### Computed lattice parameter c, formation energy and mean nearest-neighbour distance across crystals with the rutile structure

Using UPET with PET-OMat-S, we obtained the lattice parameter c, formation energy and mean nearest-neighbour distance of 11 crystals with the rutile structure, listed below. The mean atomic mass is set by the formula, not by the calculations.

```
crystal   c (Å)  formation energy (eV/atom)  mean atomic mass (u)  mean nearest-neighbour distance (Å)
CdCl2    3.9642                      -1.246                  61.1                                2.636
FePb2    3.3377                       0.371                 156.7                                2.607
CaGe2    6.0909                       0.060                  61.8                                2.465
CaSi2    6.0339                       0.350                  32.1                                2.389
LaH2     4.1287                      -0.414                  47.0                                2.305
CoGe2    3.1320                      -0.082                  68.1                                2.303
Zr2N     3.3054                      -1.305                  65.5                                2.270
CaH2     3.6567                      -0.468                  14.0                                2.249
Hf2N     3.2597                      -1.297                 123.7                                2.238
Ti2N     3.0451                      -1.367                  36.6                                2.078
Ru2N     2.8958                       0.419                  72.0                                1.998
```

As a general tendency, the lattice parameter c is larger in crystals whose mean nearest-neighbour distance is larger. Compare FePb2 and LaH2: the mean nearest-neighbour distance is larger for FePb2 (2.607 Å against 2.305 Å), while the lattice parameter c of FePb2 is smaller (3.3377 Å against 4.1287 Å). The series Ti2N 2.078 Å, Zr2N 2.270 Å, Hf2N 2.238 Å gives a mean nearest-neighbour distance without a consistent direction. In this set, the mean nearest-neighbour distance spans 1.998 Å (Ru2N) to 2.636 Å (CdCl2).